### Calculated transverse speed of sound, elastic constant C12 and density for crystals of four elements

For 11 crystals of four elements, we calculated the transverse speed of sound, elastic constant C12 and density with SevenNet-0 in SevenNet, and the results are gathered in the table below. We should keep in mind that the mean atomic mass comes from the formula alone, not from the calculations.

| crystal | structure | transverse speed of sound (km/s) | C12 (GPa) | density (g/cm³) | mean atomic mass (u) |
|---|---|---|---|---|---|
| MgZnCd3Te5 | R3m | 1.474 | 28.35 | 5.11 | 106 |
| TaMnAlRu | F-43m | 2.314 | 171.87 | 10.64 | 91 |
| Ba4HfSn3O12 | Im-3m | 3.442 | 85.42 | 7.20 | 64 |
| TaNb3CN3 | P3m1 | 1.814 | 179.52 | 7.80 | 64 |
| Ga4SbAsP2 | P-42m | 2.311 | 46.62 | 4.79 | 67 |
| Ti3Co3Si2Ge | P-62m | 2.941 | 139.61 | 6.23 | 50 |
| YScInN3 | I4mm | 3.805 | 91.76 | 6.07 | 48 |
| Mg2Cd2TeSe3 | P3m1 | 1.730 | 34.45 | 4.39 | 80 |
| Sc3Zn2AlO8 | R-3m | 3.984 | 109.76 | 4.29 | 30 |
| Al5CoNi3Cu | P4mm | 2.453 | 134.74 | 5.87 | 43 |
| TiTaNbC3 | P-3m1 | 3.817 | 181.54 | 9.03 | 60 |

Crystals with a higher mean atomic mass mostly have a lower transverse speed of sound, although this is a tendency rather than a strict rule. Compare TiTaNbC3 with Al5CoNi3Cu. Although the mean atomic mass of TiTaNbC3 (60 u) is higher than that of Al5CoNi3Cu (43 u), the transverse speed of sound of TiTaNbC3 (3.817 km/s) is higher than that of Al5CoNi3Cu (2.453 km/s). For the transverse speed of sound, the two extremes are Sc3Zn2AlO8, at 3.984 km/s, and MgZnCd3Te5, at 1.474 km/s.